**Calculated ionisation energy, band gap and electron affinity for films with (100) faces**

I ran PBE+D4 calculations in CP2K on 6 films with (100) faces to get their ionisation energy, band gap and electron affinity. The table gives the results. The geometries come from an earlier relaxation with r2SCAN.

| crystal | crystal structure | film | ionisation energy (eV) | band gap (eV) | electron affinity (eV) |
|---|---|---|---|---|---|
| AlGa4P5(100) | Imm2 | 7.8 Å | 5.44 | 1.34 | 4.100 |
| LaLuO3(100) | P2_1/m | 11.9 Å | 5.19 | 3.34 | 1.855 |
| AlGa2Sb3(100) | I-4m2 | 4.4 Å | 5.00 | 1.06 | 3.938 |
| KAgSb2S4(100) | C2 | 6.8 Å | 4.85 | 1.68 | 3.171 |
| Na2TeO3(100) | Pma2 | 21.2 Å | 4.05 | 2.56 | 1.494 |
| NaCuSe(100) | P4/nmm | 8.1 Å | 3.43 | 0.23 | 3.197 |

As a rule, a larger electron affinity goes with a smaller band gap in this table. Compare AlGa4P5(100) with NaCuSe(100): the first has the larger electron affinity (4.100 eV against 3.197 eV) and still the larger band gap (1.34 eV against 0.23 eV). The electron affinity hardly differs between KAgSb2S4(100) (3.171 eV) and NaCuSe(100) (3.197 eV), while the band gap does, 1.68 eV against 0.23 eV.